**Computed change in volume per atom and distance to the site's neighbours for point defects in crystals that contain mercury**

With PET-OMat-S in UPET, the change in volume per atom and distance to the site's neighbours were calculated for 13 point defects in crystals that contain mercury, and the table collects the results.

```
crystal     crystal structure                                                               defect  change in volume (%)  mean distance to neighbours (Å)
ZnHgSeS                  P3m1                                            N-doped, cell of 36 atoms                -3.451                             2.06
HgCdSe2                 P-4m2  Cu-doped, +0.5% biaxial strain in the (001) plane, cell of 32 atoms                -2.017                             2.46
InHgPSe                   R3m                                                             14.3% Ga                -1.829                             2.45
Zn7HgTe8                   Pm                                                              7.14% B                -1.816                             2.40
GaHg2PtPb2               R-3m                                           Ir-doped, cell of 24 atoms                -0.564                             2.88
Ag5Hg                    P3m1                                                               10% Au                -0.042                             2.96
ZnHgTeS                   R3m                                           Sb-doped, cell of 28 atoms                 0.143                             2.63
Hg2SeS                   P3m1                                           Sb-doped, cell of 36 atoms                 1.137                             2.74
In2HgTe4                  I-4                                                               25% Zr                 1.185                             2.79
Mg2Hg                    Pnma                                           Sn-doped, cell of 24 atoms                 1.511                             3.09
CdHg4TeSe4               Imm2                                           Sb-doped, cell of 30 atoms                 1.704                             2.81
HgZnTe2                 P-4m2                                                             12.5% In                 1.943                             2.87
Cd3Hg2S5                  R3m                                                               20% Bi                 7.332                             2.95
```

The distance to the site's neighbours and the change in volume per atom tend to increase together across the table. An exception is Ag5Hg with 10% Au: its distance to the site's neighbours is larger than that of Sb-doped CdHg4TeSe4 (2.96 Å against 2.81 Å), yet its change in volume per atom is smaller (-0.042 % against 1.704 %). Also contrary to the tendency, Ir-doped GaHg2PtPb2 has a larger distance to the site's neighbours than Sb-doped Hg2SeS, 2.88 Å compared with 2.74 Å, while its change in volume per atom, at -0.564 %, is smaller than the 1.137 % found for Sb-doped Hg2SeS. The distance to the site's neighbours hardly separates Ag5Hg with 10% Au from Cd3Hg2S5 with 20% Bi, at 2.96 Å and 2.95 Å, while the change in volume per atom does, at -0.042 % and 7.332 %. No crystal in the table exceeds the distance to the site's neighbours of Sn-doped Mg2Hg (3.09 Å), and none falls below that of N-doped ZnHgSeS (2.06 Å).